The table lists change in volume per atom and distance to the site's neighbours for 10 tin-doped crystals that contain phosphorus, calculated with PET-OMAD-S in UPET.

| crystal | crystal structure | defect | change in volume (%) | mean distance to neighbours (Å) |
|---|---|---|---|---|
| Sr2ZnBiP | P2_1/m | Sn-doped, cell of 30 atoms | −0.70 | 2.6210 |
| In2SbP | R3m | Sn-doped, cell of 28 atoms | −0.18 | 2.7445 |
| GaP | R3m | Sn-doped, +1.6% biaxial strain in the (111) plane, cell of 32 atoms | 0.69 | 2.5267 |
| NbP | Imm2 | Sn-doped, −3% biaxial strain in the (100) plane, cell of 36 atoms | 1.16 | 2.6437 |
| Ga6AsP5 | Cm | Sn-doped, cell of 36 atoms | 1.41 | 2.5719 |
| Ta2AsP | Imm2 | Sn-doped, cell of 36 atoms | 1.69 | 2.6944 |
| AlGa4As4P | R3m | Sn-doped, cell of 30 atoms | 1.78 | 2.5611 |
| Nb4AsP3 | Cm | Sn-doped, +1% biaxial strain in the (001) plane, cell of 24 atoms | 1.94 | 2.6804 |
| AlTlAsP | Pmm2 | Sn-doped, cell of 32 atoms | 2.21 | 2.7017 |
| MoP | WC type | Sn-doped, cell of 36 atoms | 2.52 | 2.5867 |

The largest change in volume per atom in the table belongs to Sn-doped MoP (2.52 %), the smallest to Sn-doped Sr2ZnBiP (−0.70 %). In this set, distance to the site's neighbours does not follow change in volume per atom in any clear way. For the 5 crystals that contain arsenic, the mean change in volume per atom comes to 1.81 %. The other crystals give 0.70 %.